Below, the degree of spin polarisation near the Fermi level, net spin moment per atom, maximum zone-centre phonon frequency without LO shift and volume per atom are listed for 7 crystals that contain platinum. These values were obtained from calculations with PBEsol in the unnamed plane-wave code.

```
crystal,structure,degree of spin polarisation (%),net moment per atom (μB),"max. phonon at Γ, no LO shift (cm⁻¹)",volume per atom (Å³)
Mn4Co3Pt,P4/mmm,77.12,2.107,317.0,12.0
NiCu2Pt,F-43m,41.10,0.117,225.1,12.2
Fe3Pt,P4/mmm,58.40,2.145,280.6,12.4
MnCoPtGe,F-43m,54.10,1.338,232.0,13.2
MnFe2Pt5,I4/mmm,16.74,1.431,244.2,14.1
CrPt3,Cu3Au type,58.36,0.654,206.9,14.4
MnGaPt2,Heusler,18.03,1.014,218.0,14.4
```

- The net spin moment per atom and the maximum zone-centre phonon frequency without LO shift broadly rise together: the crystals with a larger net spin moment per atom mostly have a higher maximum zone-centre phonon frequency without LO shift.
- An exception is seen with Fe3Pt and Mn4Co3Pt: Fe3Pt has the larger net spin moment per atom (2.145 μB against 2.107 μB), yet its maximum zone-centre phonon frequency without LO shift (280.6 cm⁻¹) is lower than that of Mn4Co3Pt (317.0 cm⁻¹).
- Of all crystals listed, Mn4Co3Pt has the highest maximum zone-centre phonon frequency without LO shift, at 317.0 cm⁻¹, and CrPt3 the lowest, at 206.9 cm⁻¹.